# Crystals of space group I4mm: effective electron mass and density

In this experiment the effective electron mass and density of 10 crystals of space group I4mm were computed with PBEsol, and VASP was used for all runs. The table collects the results.

| crystal | electron mass (mₑ) | density (g/cm³) |
|---|---|---|
| RbLi2CuO2 | 0.71 | 3.954 |
| Cs2AgBiI5Br | 0.21 | 5.221 |
| ZrWO5 | 0.43 | 4.311 |
| LuScGaN3 | 0.23 | 8.043 |
| KNaMgF4 | 0.57 | 2.810 |
| LaYMgO4 | 0.53 | 5.965 |
| KNa2CuO2 | 0.73 | 2.969 |
| ZrHf3Pb4O12 | 0.31 | 9.694 |
| Sr3ZrTiO7 | 0.66 | 5.138 |
| Sr3NbGaO7 | 0.42 | 5.543 |

In the density column, the top value is found for ZrHf3Pb4O12 and the bottom value for KNaMgF4, 9.694 g/cm³ and 2.810 g/cm³ respectively. Crystals with a larger effective electron mass tend to have a lower density. The effective electron mass of RbLi2CuO2 is larger than that of KNaMgF4, 0.71 mₑ compared with 0.57 mₑ, and still its density is higher: 3.954 g/cm³ for RbLi2CuO2, 2.810 g/cm³ for KNaMgF4.